## Ionisation energy and effective electron mass of sheets that contain silicon

The table below holds ionisation energy and effective electron mass for 7 sheets that contain silicon. All values were calculated with r2SCAN using VASP 6.6.1.

```
crystal	ionisation energy (eV)	electron mass (mₑ)
SiAs	5.74	0.24
SiP	6.03	0.27
InSiTeS2	6.11	0.54
InSiS3	6.59	0.29
ZnSiCl6	7.89	2.63
Zn3Si2PbCl18	7.96	2.29
Zn3SiPb2Cl18	8.07	1.83
```

Crystals with a larger effective electron mass mostly have a higher ionisation energy as well. Counterexample: effective electron mass of ZnSiCl6 is larger than that of Zn3SiPb2Cl18 (2.63 mₑ, 1.83 mₑ), yet the ionisation energy of ZnSiCl6 is lower (7.89 eV, 8.07 eV).